## Calculated mean nearest-neighbour distance and surface energy for films that contain tungsten

For 10 films that contain tungsten, mean nearest-neighbour distance and surface energy were calculated with r2SCAN+rVV10, using the unnamed code. The results are collected below.

```
crystal       crystal structure    film  mean nearest-neighbour distance (Å)  surface energy (J/m²)
WO3(100)                 P4/ncc   5.2 Å                                 1.75                    1.1
AlWO4(110)                 C2/m   4.8 Å                                 1.83                    1.7
WSiC2(11-20)               P3m1   4.6 Å                                 1.87                    2.4
SrW2O6(010)                C2/m  17.6 Å                                 1.94                    1.2
WMoN2(11-20)               P3m1   7.3 Å                                 1.98                    1.7
TaWC(11-20)                P3m1   4.6 Å                                 2.08                    3.9
RuWN(100)                P4/nmm   7.0 Å                                 2.18                    3.2
TaWMo(100)                 I4mm   9.5 Å                                 2.66                    4.2
NbWMo2(010)                Cmm2   6.8 Å                                 2.70                    3.4
Ta3WMo2(110)             P4/mmm   9.0 Å                                 2.73                    3.3
```

Most crystals with a higher surface energy also have a larger mean nearest-neighbour distance, with some exceptions. TaWC(11-20) and Ta3WMo2(110) go against this. TaWC(11-20) has the higher surface energy (3.9 J/m² against 3.3 J/m²), yet its mean nearest-neighbour distance, 2.08 Å, is smaller than that of Ta3WMo2(110), 2.73 Å. The mean nearest-neighbour distance ranges from 1.75 Å for WO3(100) to 2.73 Å for Ta3WMo2(110).